Below are the band gap, density and volume per atom of 11 crystals of space group R3m. They were calculated with optPBE-vdW. The program was VASP 6.6.1. The formula of each crystal gives its mean atomic mass. No calculation is involved in that value.

```
crystal   band gap (eV)  density (g/cm³)  volume per atom (Å³)  mean atomic mass (u)
WTe2               0.97            8.939                27.186                 146.3
NbTe2              0.00            6.845                28.151                 116.0
SnSe2              0.00            5.878                26.050                  92.2
Ga2TeSe2           0.00            5.647                24.994                  85.0
MoSe2              0.97            6.489                21.657                  84.6
WS2                1.15            7.261                18.903                  82.7
MgCdSe2            1.09            4.288                28.526                  73.7
NbO2               0.00            5.406                12.788                  41.6
KNbO3              2.36            4.469                13.376                  36.0
CuCSN              2.27            2.850                17.715                  30.4
CSO                4.63            1.538                21.614                  20.0
```

The mean band gap is 2.68 eV for the 3 crystals that contain sulfur. It is 0.67 eV for all other crystals. Crystals with a larger band gap mostly have a lower mean atomic mass. WTe2 and Ga2TeSe2 go against this tendency. The band gap of WTe2 is larger, at 0.97 eV against 0.00 eV. Yet its mean atomic mass is higher, at 146.3 u against 85.0 u. Another counterexample involves MoSe2 and NbO2. Of the two, MoSe2 has the larger band gap: 0.97 eV, while NbO2 has 0.00 eV. Still, MoSe2 has a mean atomic mass of 84.6 u, which is higher than the 41.6 u of NbO2.